# Computed mean nearest-neighbour distance and density for crystals of space group R-3c

The table below lists the mean nearest-neighbour distance and density of 17 crystals of space group R-3c, as calculated with CHGNet 0.3.0 in the chgnet package. The mean atomic mass is given by the composition and is therefore independent of the calculations reported here.

```json
[
  {"crystal": "ScBO3", "mean atomic mass (u)": 20.75, "mean nearest-neighbour distance (Å)": 1.5402, "density (g/cm³)": 3.35},
  {"crystal": "AlBO3", "mean atomic mass (u)": 17.16, "mean nearest-neighbour distance (Å)": 1.4975, "density (g/cm³)": 3.52},
  {"crystal": "TiBO3", "mean atomic mass (u)": 21.33, "mean nearest-neighbour distance (Å)": 1.5253, "density (g/cm³)": 3.69},
  {"crystal": "AgNO3", "mean atomic mass (u)": 33.97, "mean nearest-neighbour distance (Å)": 1.5277, "density (g/cm³)": 3.86},
  {"crystal": "Ca3TiNiO6", "mean atomic mass (u)": 29.34, "mean nearest-neighbour distance (Å)": 2.0871, "density (g/cm³)": 3.98},
  {"crystal": "Ti2O3", "mean atomic mass (u)": 28.75, "mean nearest-neighbour distance (Å)": 2.0145, "density (g/cm³)": 4.52},
  {"crystal": "Fe2S3", "mean atomic mass (u)": 41.57, "mean nearest-neighbour distance (Å)": 2.2066, "density (g/cm³)": 4.98},
  {"crystal": "Sr3LiRuO6", "mean atomic mass (u)": 42.44, "mean nearest-neighbour distance (Å)": 2.1596, "density (g/cm³)": 5.05},
  {"crystal": "Al2Te3", "mean atomic mass (u)": 87.35, "mean nearest-neighbour distance (Å)": 2.7423, "density (g/cm³)": 5.19},
  {"crystal": "InBO3", "mean atomic mass (u)": 34.73, "mean nearest-neighbour distance (Å)": 1.5515, "density (g/cm³)": 5.27},
  {"crystal": "Sr3LiIrO6", "mean atomic mass (u)": 50.73, "mean nearest-neighbour distance (Å)": 2.1632, "density (g/cm³)": 6.02},
  {"crystal": "TeO3", "mean atomic mass (u)": 43.90, "mean nearest-neighbour distance (Å)": 1.9519, "density (g/cm³)": 6.08},
  {"crystal": "Ga2O3", "mean atomic mass (u)": 37.49, "mean nearest-neighbour distance (Å)": 1.9508, "density (g/cm³)": 6.21},
  {"crystal": "LaMnO3", "mean atomic mass (u)": 48.37, "mean nearest-neighbour distance (Å)": 2.1032, "density (g/cm³)": 6.44},
  {"crystal": "Sr3ZnIrO6", "mean atomic mass (u)": 56.04, "mean nearest-neighbour distance (Å)": 2.1878, "density (g/cm³)": 6.65},
  {"crystal": "Sr3NiIrO6", "mean atomic mass (u)": 55.43, "mean nearest-neighbour distance (Å)": 2.1755, "density (g/cm³)": 6.65},
  {"crystal": "Gd2O3", "mean atomic mass (u)": 72.50, "mean nearest-neighbour distance (Å)": 2.2801, "density (g/cm³)": 7.72}
]
```

- A higher mean atomic mass is, for the most part, accompanied by a larger mean nearest-neighbour distance.
- The comparison of InBO3 with Ti2O3 runs against this tendency. Although the mean atomic mass of InBO3 is higher, at 34.73 u compared with 28.75 u, its mean nearest-neighbour distance of 1.5515 Å is smaller than the 2.0145 Å of Ti2O3.
- Among all entries, the mean nearest-neighbour distance is largest for Al2Te3, with 2.7423 Å, and smallest for AlBO3, with 1.4975 Å.